The table below lists the mean nearest-neighbour distance, maximum zone-centre phonon frequency without LO shift and Fermi velocity of 9 crystals of space group R-3m, as they were calculated with PBEsol in the unnamed plane-wave code.

| crystal | mean nearest-neighbour distance (Å) | max. phonon at Γ, no LO shift (cm⁻¹) | mean Fermi velocity (×10⁵ m/s) |
|---|---|---|---|
| ZrTiC2 | 2.22 | 686.3 | 5.4 |
| InCuSe2 | 2.65 | 164.1 | 4.9 |
| Ta2C | 2.16 | 687.7 | 3.8 |
| YTaC2 | 2.29 | 676.4 | 5.7 |
| PdRuO2 | 2.01 | 642.1 | 3.4 |
| VMoC2 | 2.10 | 713.4 | 5.2 |
| Zr2SiC | 2.42 | 562.7 | 5.8 |
| SrHfP2 | 2.73 | 325.6 | 5.9 |
| CuAuTe2 | 2.74 | 146.4 | 8.6 |

In most cases, a crystal with a larger mean nearest-neighbour distance than another had a lower maximum zone-centre phonon frequency without LO shift. One exception was ZrTiC2: its mean nearest-neighbour distance was larger than that of PdRuO2 (2.22 Å against 2.01 Å), yet its maximum zone-centre phonon frequency without LO shift, 686.3 cm⁻¹, was higher than the 642.1 cm⁻¹ of PdRuO2. The values of the mean nearest-neighbour distance spanned the range between PdRuO2, with 2.01 Å, and CuAuTe2, with 2.74 Å.